**Band gap and ionisation energy of films with (11-20) faces that contain phosphorus**

Listed below are 12 films with (11-20) faces that contain phosphorus with their band gap and ionisation energy, as obtained from PBEsol calculations in GPAW 26.7.0.

| crystal | crystal structure | film | band gap (eV) | ionisation energy (eV) |
|---|---|---|---|---|
| AlInSbP(11-20) | R3m | 4.2 Å | 1.65 | 5.4 |
| Cd2PI(11-20) | R3m | 6.5 Å | 1.60 | 5.4 |
| CdSnP2(11-20) | P3m1 | 4.2 Å | 1.53 | 5.6 |
| GaInAsP(11-20) | – | 8 Å, As at the surface | 1.47 | 5.2 |
| Al2PN(11-20) | P3m1 | 5.2 Å | 1.38 | 5.4 |
| Al5Sb3P2(11-20) | – | 11 Å, P at the surface | 1.31 | 5.4 |
| Sr2PH(11-20) | P3m1 | 6.6 Å | 1.04 | 3.2 |
| MgCd2AsP(11-20) | P3m1 | 4.2 Å | 0.95 | 4.9 |
| Ga3Sb2P(11-20) | P3m1 | 8.3 Å | 0.77 | 4.7 |
| In3As2P(11-20) | P3m1 | 6.4 Å | 0.41 | 5.0 |
| K4ZnP2(11-20) | R-3m | 8.4 Å | 0.37 | 2.8 |
| GaInSbP(11-20) | P3m1 | 6.3 Å | 0.26 | 4.8 |

The largest band gap in the table is found for AlInSbP(11-20) (1.65 eV), the smallest for GaInSbP(11-20) (0.26 eV). The ionisation energy and the band gap largely increase together: the larger the band gap, the higher the ionisation energy in most cases. One deviation is found for Sr2PH(11-20) and In3As2P(11-20). The band gap is 1.04 eV for Sr2PH(11-20) and 0.41 eV for In3As2P(11-20), while the ionisation energy is 3.2 eV and 5.0 eV, so the ionisation energy of Sr2PH(11-20) is lower despite its larger band gap. Of the crystals listed, 3 contain aluminium. Their mean band gap is 1.45 eV, against 0.93 eV for the remaining entries.